## Crystals of space group P6_3/mmc that contain fluorine: lattice parameter a and formation energy

I ran PBE+U calculations in VASP on 12 crystals of space group P6_3/mmc that contain fluorine to get their lattice parameter a and formation energy. The table gives the results. The mean atomic mass is determined by the formula and is not a computed result.

| crystal | mean atomic mass (u) | a (Å) | formation energy (eV/atom) |
|---|---|---|---|
| Cs3Cr2F9 | 48 | 6.40 | −3.11 |
| Cs2RbCo2F9 | 46 | 6.29 | −2.64 |
| Cs3MnZn2F9 | 50 | 6.25 | −2.87 |
| CsRb2Mn3F9 | 43 | 6.22 | −3.01 |
| Cs3MgFe2F9 | 47 | 6.22 | −3.00 |
| CsK2Mn3F9 | 36 | 6.17 | −3.00 |
| Rb3Mn2F9 | 38 | 6.14 | −2.88 |
| Cs3Mg2NiF9 | 45 | 6.13 | −3.19 |
| Rb3Mn2ZnF9 | 40 | 6.11 | −2.94 |
| Rb3FeNi2F9 | 40 | 6.01 | −2.70 |
| Rb3CoNi2F9 | 40 | 5.95 | −2.65 |
| K3FeNi2F9 | 31 | 5.89 | −2.71 |

In this set the lattice parameter a is smallest for K3FeNi2F9 (5.89 Å) and largest for Cs3Cr2F9 (6.40 Å). As a rule, a larger lattice parameter a goes with a higher mean atomic mass in this table. Compare CsK2Mn3F9 with Rb3Mn2ZnF9: the first has the larger lattice parameter a (6.17 Å against 6.11 Å) and still the lower mean atomic mass (36 u against 40 u). I see the same kind of exception for Rb3Mn2F9 and Rb3FeNi2F9. With 6.14 Å, Rb3Mn2F9 has a larger lattice parameter a than Rb3FeNi2F9 with 6.01 Å, but its mean atomic mass of 38 u is lower than the 40 u of Rb3FeNi2F9. Mean lattice parameter a: 6.00 Å over the 4 crystals that contain nickel, 6.22 Å over the rest. Whether all of these crystals can be made is not something these calculations show. Some of them have only been proposed on paper.